Here we consider 10 crystals of the WC type that contain cobalt and report their lattice parameter c and mean nearest-neighbour distance, which were calculated at the SevenNet-l3i5 level with SevenNet 0.13.0. The mean atomic mass simply reflects the formula of each crystal and is not a calculated result.

| crystal | c (Å) | mean atomic mass (u) | mean nearest-neighbour distance (Å) |
|---|---|---|---|
| MnCo | 4.07 | 57 | 2.422 |
| CoPd | 4.28 | 83 | 2.648 |
| TiCo | 3.64 | 53 | 2.488 |
| FeCo | 4.13 | 57 | 2.484 |
| CoRh | 4.13 | 81 | 2.569 |
| CoIr | 4.10 | 126 | 2.568 |
| CoPt | 4.31 | 127 | 2.663 |
| CoAg | 4.58 | 83 | 2.712 |
| AlCo | 3.64 | 43 | 2.445 |
| CoCu | 4.21 | 61 | 2.502 |

Crystals with a larger mean nearest-neighbour distance tend to have a larger lattice parameter c as well. An example of an exception is provided by TiCo and MnCo. The mean nearest-neighbour distance is larger for TiCo (2.488 Å) than for MnCo (2.422 Å), but the lattice parameter c is smaller for TiCo, at 3.64 Å against 4.07 Å.